**Calculated maximum zone-centre phonon frequency without LO shift, Debye temperature, minimum optical phonon frequency and Poisson's ratio for crystals of four elements**

I used VASP with PBE to calculate the maximum zone-centre phonon frequency without LO shift, Debye temperature, minimum optical phonon frequency and Poisson's ratio of the 10 crystals of four elements in this table.

| crystal | max. phonon at Γ, no LO shift (cm⁻¹) | elastic Debye temperature (K) | min. optical phonon at Γ (cm⁻¹) | Poisson's ratio |
|---|---|---|---|---|
| SnPb3Se2S2 (Pmmm) | 187.8 | 219 | −82.36 | 0.26 |
| BaZrAg2Te4 (Cmm2) | 232.9 | 126 | 21.54 | 0.30 |
| AlInBiAs (Pmm2) | 298.9 | 208 | 39.13 | 0.28 |
| Zn4CdTe2S3 (R3m) | 315.1 | 249 | 26.80 | 0.31 |
| Al2InBi2As (Cm) | 316.9 | 206 | 30.09 | 0.27 |
| Tl2SnAs2S6 (P-3) | 378.6 | 172 | 32.29 | 0.29 |
| Sr3CaPtO6 (R-3c) | 564.3 | 406 | 104.69 | 0.27 |
| Sc4AlInN6 (C2/m) | 661.2 | 744 | 126.95 | 0.23 |
| SrCaSn2O6 (P4/mmm) | 756.2 | 533 | −125.34 | 0.26 |
| KLiTa2O6 (Cmmm) | 891.3 | 564 | −208.91 | 0.21 |

Of all entries, Zn4CdTe2S3 comes out with the highest Poisson's ratio (0.31). The lowest Poisson's ratio is that of KLiTa2O6, at 0.21. As a rule in this table, a higher Poisson's ratio goes together with a lower Debye temperature. Zn4CdTe2S3 and Al2InBi2As go against this. Zn4CdTe2S3 has the higher Poisson's ratio of the two, 0.31 compared with 0.27, but its Debye temperature, 249 K, is higher than the 206 K of Al2InBi2As. Averaged over the 3 crystals that contain oxygen, the Poisson's ratio is 0.25. For the rest it is 0.28.

In the table of phonon frequencies, a negative value stands for an imaginary frequency, and that tells me the structure is not stable in this form.